The table below lists the calculated effective hole mass and band gap of 9 crystals of three elements, obtained with MS2 in GPAW 26.7.0. The crystal structures had been relaxed beforehand with r2SCAN.

```
crystal	hole mass (mₑ)	band gap (eV)
ScInO3 (R32)	1.4	3.14
Li2HgI4 (I-4)	0.8	2.53
TiSiC2 (P3m1)	0.4	1.23
SiCO4 (P321)	1.6	6.46
Al2SbP (P3m1)	0.3	0.85
CdSnTe2 (R3m)	0.4	0.66
AlAgTe2 (I-42d)	0.3	1.58
ScAlO3 (cubic perovskite)	0.7	1.81
SnSiO4 (P321)	1.5	2.71
```

Of all entries, SiCO4 shows the largest band gap, 6.46 eV, and CdSnTe2 the smallest, 0.66 eV. Looking down the table, the crystals with a larger band gap mostly show a larger effective hole mass as well.

AlAgTe2 does not fit this tendency: its band gap is larger than that of CdSnTe2 (1.58 eV against 0.66 eV), yet its effective hole mass is smaller (0.3 mₑ against 0.4 mₑ). The 4 crystals that contain oxygen have a mean band gap of 3.53 eV, compared with 1.37 eV for the rest.